Below you'll find band gaps for 13 crystals that contain indium. These are calculated values. I used VASP with LAK. All crystal structures come from an earlier relaxation with PBE. The mean atomic mass follows from the formula alone. The calculations don't give it.

```json
[
  {"crystal": "Al5InN6", "structure": "P31m", "mean atomic mass (u)": 27.81, "band gap (eV)": 3.9},
  {"crystal": "NaInO2", "structure": "R-3m", "mean atomic mass (u)": 42.45, "band gap (eV)": 2.7},
  {"crystal": "Al3GaIn2P6", "structure": "P31m", "mean atomic mass (u)": 47.18, "band gap (eV)": 2.2},
  {"crystal": "ScGaInN3", "structure": "Imm2", "mean atomic mass (u)": 45.25, "band gap (eV)": 1.8},
  {"crystal": "AlIn2N3", "structure": "P-3m1", "mean atomic mass (u)": 49.77, "band gap (eV)": 1.7},
  {"crystal": "GaIn3P4", "structure": "P-43m", "mean atomic mass (u)": 67.26, "band gap (eV)": 1.6},
  {"crystal": "GaInN2", "structure": "F-43m", "mean atomic mass (u)": 53.14, "band gap (eV)": 0.8},
  {"crystal": "GaIn3N4", "structure": "P3m1", "mean atomic mass (u)": 58.78, "band gap (eV)": 0.5},
  {"crystal": "Zr3Ti3In2C2", "structure": "P4mm", "mean atomic mass (u)": 67.09, "band gap (eV)": 0.0},
  {"crystal": "AlIn2P3", "structure": "P-3m1", "mean atomic mass (u)": 58.26, "band gap (eV)": 0.0},
  {"crystal": "Zr3Ti3In2C2", "structure": "Pmmm", "mean atomic mass (u)": 67.09, "band gap (eV)": 0.0},
  {"crystal": "AlGaIn6Sb4As4", "structure": "Pm", "mean atomic mass (u)": 98.27, "band gap (eV)": 0.0},
  {"crystal": "In2SbAs", "structure": "C222", "mean atomic mass (u)": 106.58, "band gap (eV)": 0.0}
]
```

If you sort by mean atomic mass, the band gap mostly drops as you go. A higher mean atomic mass tends to mean a smaller band gap. AlIn2P3 and GaIn3P4 are a counterexample. With 67.26 u against 58.26 u, GaIn3P4 has the higher mean atomic mass. But its band gap is larger: 1.6 eV, against 0.0 eV for AlIn2P3. The mean atomic mass is almost equal for GaIn3P4 (67.26 u) and Zr3Ti3In2C2 (Pmmm) (67.09 u). The band gap is not. It is 1.6 eV for GaIn3P4 and 0.0 eV for Zr3Ti3In2C2 (Pmmm).